The table lists surface energy, electron affinity, ionisation energy and band gap for 8 films that contain zinc. We compute every value with PBE, running GPAW.

| crystal | crystal structure | film | surface energy (J/m²) | electron affinity (eV) | ionisation energy (eV) | band gap (eV) |
|---|---|---|---|---|---|---|
| Mg5ZnO6(10-10) | P31m | 9.9 Å | 1.32 | 2.8 | 5.6 | 2.77 |
| MgZnO2(100) | Ama2 | 8.2 Å | 1.28 | 3.7 | 5.6 | 1.89 |
| Ba2ZnMoO6(110) | Fm-3m | 5.8 Å | 0.65 | 3.2 | 5.3 | 2.06 |
| ZnS(10-10) | P6_3mc | 10.0 Å | 0.51 | 4.0 | 5.8 | 1.89 |
| ZnSe(110) | zinc blende | 10.1 Å | 0.32 | 4.0 | 5.7 | 1.73 |
| ZnCd2Se3(100) | I-4m2 | 4.3 Å | 0.22 | 3.8 | 5.7 | 1.92 |
| Zn2CdTe3(11-20) | P3m1 | 8.9 Å | 0.20 | 3.7 | 5.3 | 1.58 |
| MnZnTeO(11-20) | P3m1 | 7.8 Å | -0.22 | 4.0 | 4.7 | 0.74 |

Group the 4 crystals that contain oxygen together, and their mean electron affinity comes to 3.4 eV. The rest come to 3.9 eV. The table shows a clear tendency. Crystals whose band gap is larger mostly have an electron affinity that is smaller. ZnS(10-10) breaks this: its band gap is 1.89 eV against 1.58 eV for Zn2CdTe3(11-20), so it has the larger band gap, yet its electron affinity of 4.0 eV is larger than the 3.7 eV of Zn2CdTe3(11-20).